In this example, 6 crystals of space group C2 that contain germanium are compared. Their mean nearest-neighbour distance and density were calculated with r2SCAN+D3(BJ)-ATM, using the unnamed code. No calculation is needed for the mean atomic mass, since it follows from the formula of each crystal.

| crystal | mean atomic mass (u) | mean nearest-neighbour distance (Å) | density (g/cm³) |
|---|---|---|---|
| Si2GeO6 | 24.98 | 1.6289 | 3.3 |
| W2MoSiGe5 | 94.98 | 2.6058 | 10.8 |
| Si4GeSnO12 | 27.54 | 1.6406 | 3.5 |
| HfTiSi3Ge | 63.87 | 2.5913 | 6.9 |
| W2MoSi3Ge3 | 85.09 | 2.5949 | 10.1 |
| W2MoSi4Ge2 | 80.14 | 2.5636 | 9.7 |

The mean nearest-neighbour distance ranges from 1.6289 Å for Si2GeO6 to 2.6058 Å for W2MoSiGe5. In general, the mean nearest-neighbour distance tends to be larger where the density is higher. This is a tendency, not a strict rule. Not all crystals follow the trend, as W2MoSi4Ge2 and HfTiSi3Ge show. The density is higher for W2MoSi4Ge2 (9.7 g/cm³ versus 6.9 g/cm³), but the mean nearest-neighbour distance of W2MoSi4Ge2, 2.5636 Å, is smaller than that of HfTiSi3Ge, 2.5913 Å.